Calculations with PBE in VASP provide the effective hole mass and effective electron mass of the 11 crystals of three elements gathered in the table below. The column of mean atomic masses is derived from the formulae and does not depend on the calculations.

```
crystal            hole mass (mₑ)  electron mass (mₑ)  mean atomic mass (u)
Hf2Si3C5 (R3m)              0.433               0.738                 50.13
LuAlO3 (P6_3/mmc)           1.201               0.361                 49.99
Ga2Se2S (P1)                0.387               0.166                 65.89
AlIn2N3 (Cmc2_1)            0.332               0.116                 49.77
HfSiO4 (C2)                 1.587               0.663                 45.10
HfCdO3 (R32)                1.562               0.330                 67.78
Cd7Se2S5 (R3m)              0.307               0.092                 78.94
HfAg4S4 (I-42m)             2.018               0.317                 82.02
AlGaO3 (R-3)                1.633               0.310                 28.94
Al5Ga3Sb8 (Cm)              0.077               0.033                 82.38
LaLuO3 (P3m1)               5.069               2.041                 72.38
```

Of the crystals listed, LaLuO3 has the largest effective hole mass, 5.069 mₑ, and Al5Ga3Sb8 the smallest, at 0.077 mₑ. The effective hole mass broadly follows the effective electron mass, so that crystals whose effective electron mass is larger tend to have an effective hole mass that is larger too.

A departure from this tendency is seen for Hf2Si3C5 and HfAg4S4. Of the two, Hf2Si3C5 has the larger effective electron mass, 0.738 mₑ compared with 0.317 mₑ, whereas its effective hole mass, 0.433 mₑ, is smaller than the 2.018 mₑ of HfAg4S4. LuAlO3 and AlGaO3 form another such case. The effective electron mass of LuAlO3 (0.361 mₑ) is larger than that of AlGaO3 (0.310 mₑ), and still the effective hole mass of LuAlO3 is smaller, at 1.201 mₑ compared with 1.633 mₑ. Averaged over the 5 crystals that contain oxygen, the effective hole mass comes to 2.210 mₑ, compared with 0.592 mₑ for the remainder.